Calculated band gaps of crystals that contain oxygen

The following table gives calculated values for 12 crystals that contain oxygen: the band gaps, obtained with PBE in CP2K. All crystal structures had first been relaxed with r2SCAN, and the calculations start from these. Of the listed quantities, the mean atomic mass is the one that does not depend on the calculations, since the formula determines it.

```
crystal,structure,band gap (eV),mean atomic mass (u)
ZrHfTiGeO8,I-4,2.19,43.18
HfSiO4,I4_1md,3.39,45.10
LiInO,P4_222,0.00,45.92
Ba2ScNbO6,P4/mmm,0.53,50.85
BiVO4,Cmmm,0.00,53.99
TiNbIr2O8,Cmmm,0.00,54.43
SrHfO3,Pnma,4.31,62.82
KLaHf2O6,Pmm2,3.56,63.10
TiSnPb2O6,P4/mmm,1.70,67.70
In2TeO2,I4/mmm,0.00,77.85
ZrHf2Pb3O9,Amm2,2.64,80.92
InAuO,P4_222,0.00,109.26
```

The mean atomic mass of HfSiO4 (45.10 u) is close to that of LiInO (45.92 u). Their band gap, however, differs clearly, at 3.39 eV against 0.00 eV. In this table, the mean atomic mass and the band gap show no clear relation to each other. Averaged over the 5 crystals that contain hafnium, the band gap comes to 3.22 eV, compared with 0.32 eV for the rest.